## Shear modulus and minimum optical phonon frequency for crystals that contain oxygen

VASP 6.6.1 was used with PBEsol to calculate the shear modulus and minimum optical phonon frequency of the 8 crystals that contain oxygen tabulated below.

| crystal | shear modulus (GPa) | min. optical phonon at Γ (cm⁻¹) |
|---|---|---|
| Lu2ScAlO6 (P4/mmm) | 110 | -330.04 |
| AgBiTeO (P4/nmm) | 35 | 41.98 |
| SiO2 (P4_2/mnm) | 211 | 216.70 |
| YAl3O6 (R-3) | 98 | 151.98 |
| HfGeO4 (Cmmm) | 116 | 132.08 |
| MgTiO3 (R-3) | 90 | 223.75 |
| LiAlC2O6 (R-3) | 55 | 229.85 |
| BaSO4 (Cmcm) | 17 | 30.53 |

Within this table, shear modulus and minimum optical phonon frequency show no clear relationship.

Where a phonon frequency in the table is negative, it should be read as an imaginary frequency, and the structure is then not stable as it stands.